Crystals of two elements: elastic constant C12, Young's modulus and elastic constant C11

All values in the table below are results of calculations with PET-OMAD-S in UPET 0.3.1. They give the elastic constant C12, Young's modulus and elastic constant C11 of 14 crystals of two elements.

```
crystal    structure  C12 (GPa)  Young's modulus (GPa)  C11 (GPa)
Ru3O           P-31c     191.55                  325.6     533.72
Cu2Ir          P-3m1     167.85                  231.8     385.26
Nb2W3         I4/mmm     174.85                  220.7     351.87
Ni3Sn     Cu3Au type     131.08                  216.2     259.29
CaO        rock salt      55.89                  185.6     217.78
V2B        CdI2 type     113.59                  151.5     336.80
TiC      zinc blende     140.93                  136.7     208.41
RhTe2           Pa-3      73.23                  122.1     174.67
Si5Ge3         P-4m2      32.15                  118.7     150.23
ScCu       CsCl type      72.51                  106.2     126.01
GeSe       rock salt      20.53                   84.5     170.49
LiGa           Fd-3m      36.91                   65.4      61.58
RbN2          I4/mmm      15.88                   23.9      24.20
AgCl       rock salt      42.50                   22.8      75.25
```

Crystals with a higher Young's modulus tend to have a higher elastic constant C11 as well. The tendency does not hold for Ni3Sn and V2B. With a Young's modulus of 216.2 GPa, Ni3Sn exceeds V2B (151.5 GPa), but the elastic constant C11 of Ni3Sn, 259.29 GPa, is lower than that of V2B, 336.80 GPa. The highest Young's modulus in the table belongs to Ru3O, with 325.6 GPa, and the lowest to AgCl, with 22.8 GPa.